Calculated Poisson's ratio, bulk modulus and density of states near the Fermi level of crystals that contain molybdenum

The table below gives the Poisson's ratio, bulk modulus and density of states near the Fermi level for 6 crystals that contain molybdenum. All values were obtained from rVV10 calculations carried out in the unnamed plane-wave code.

```
crystal   structure  Poisson's ratio  bulk modulus (GPa)  DOS within 0.2 eV of the Fermi level (states/eV per atom)
WMoSe6         Amm2            0.252                  35                                                      0.512
MoSe3          Cmcm            0.257                  35                                                      0.577
MoSnS4         P2/m            0.247                  42                                                      0.383
ReMoSeS3         Pm            0.261                  50                                                      0.533
HfMoS4        P-6m2            0.301                  50                                                      0.221
TaMoS4        P-6m2            0.276                  56                                                      0.427
```

The Poisson's ratio ranges from 0.247 for MoSnS4 to 0.301 for HfMoS4. In general, the Poisson's ratio increases with the bulk modulus, so that a higher bulk modulus mostly goes along with a higher Poisson's ratio. For MoSnS4 and MoSe3 the trend is reversed: MoSnS4 has the higher bulk modulus of the two (42 GPa against 35 GPa), while its Poisson's ratio is lower (0.247 against 0.257). Separating the 3 crystals that contain selenium from the rest gives mean values of the Poisson's ratio of 0.257 and 0.275, respectively.